Calculations with r2SCAN+D3(BJ), carried out in GPAW, provided the energy above the bulk and band gap of the 8 sheets that contain tellurium given in the table.

| crystal | form | energy above the bulk (J/m²) | band gap (eV) |
|---|---|---|---|
| Mo4Te2SeS5 | single layer | 0.43 | 1.496 |
| BiSbTeSe2 | 2 layers | 0.33 | 0.919 |
| CrSiTe3 | 2 layers | 0.33 | 0.730 |
| PdPtTeS | 2 layers | 0.79 | 0.000 |
| GeTeSe | single layer | 0.34 | 0.000 |
| CdMoTeO6 | 2 layers | 0.55 | 3.393 |
| In2Te3 | 2 layers | 0.36 | 0.000 |
| In2BiSbTe6 | 2 layers | 0.33 | 0.164 |

The band gap does not follow the energy above the bulk in any clear way for these crystals.